**Crystals of space group Imm2: Fermi velocity and degree of spin polarisation near the Fermi level**

For 6 crystals of space group Imm2, the Fermi velocity and degree of spin polarisation near the Fermi level were calculated with PBE, using SIESTA 5.4.2, and the results are collected in the table. Lattice and atomic positions were taken from an earlier relaxation carried out with PBEsol. Unlike the other columns, the mean atomic mass needs no calculation. It is fixed by the chemical formula.

| crystal | mean atomic mass (u) | mean Fermi velocity (×10⁵ m/s) | degree of spin polarisation (%) |
|---|---|---|---|
| CoRu3 | 91 | 4.0 | 5 |
| CoAgIr | 120 | 3.2 | 9 |
| FeCoPt | 103 | 2.8 | 69 |
| FeCoPd | 74 | 2.6 | 74 |
| FeCoNi | 58 | 2.6 | 72 |
| Ni3Pt | 93 | 1.9 | 79 |

As a rule, where the degree of spin polarisation near the Fermi level is higher, the Fermi velocity is lower. Replacing one element by the next in its group, as in FeCoNi 72 %, FeCoPd 74 %, FeCoPt 69 %, changes the degree of spin polarisation near the Fermi level without a consistent direction.